### Crystals that contain indium: density, volume per atom, bulk modulus and transverse speed of sound

For 7 crystals that contain indium I calculated the density, volume per atom, bulk modulus and transverse speed of sound with PBE+D3(BJ), using Quantum ESPRESSO, and collected the results below.

| crystal | density (g/cm³) | volume per atom (Å³) | bulk modulus (GPa) | transverse speed of sound (km/s) |
|---|---|---|---|---|
| InN (rock salt) | 8.45 | 12.66 | 171.2 | 3.49 |
| InN (wurtzite) | 6.78 | 15.78 | 129.2 | 2.77 |
| InN (zinc blende) | 6.77 | 15.80 | 128.9 | 2.74 |
| Ca2LiIn (Heusler) | 3.06 | 27.39 | 30.5 | 2.66 |
| InP (zinc blende) | 4.72 | 25.65 | 65.3 | 2.57 |
| In2AsP (P-4m2) | 5.16 | 26.98 | 59.5 | 2.33 |
| InAs (zinc blende) | 5.55 | 28.39 | 54.2 | 2.15 |

As a rule, though with exceptions, the volume per atom is smaller where the transverse speed of sound is higher. Ca2LiIn and InP go against this. Ca2LiIn has the higher transverse speed of sound of the two (2.66 km/s against 2.57 km/s), yet its volume per atom is larger: 27.39 Å³ against 25.65 Å³.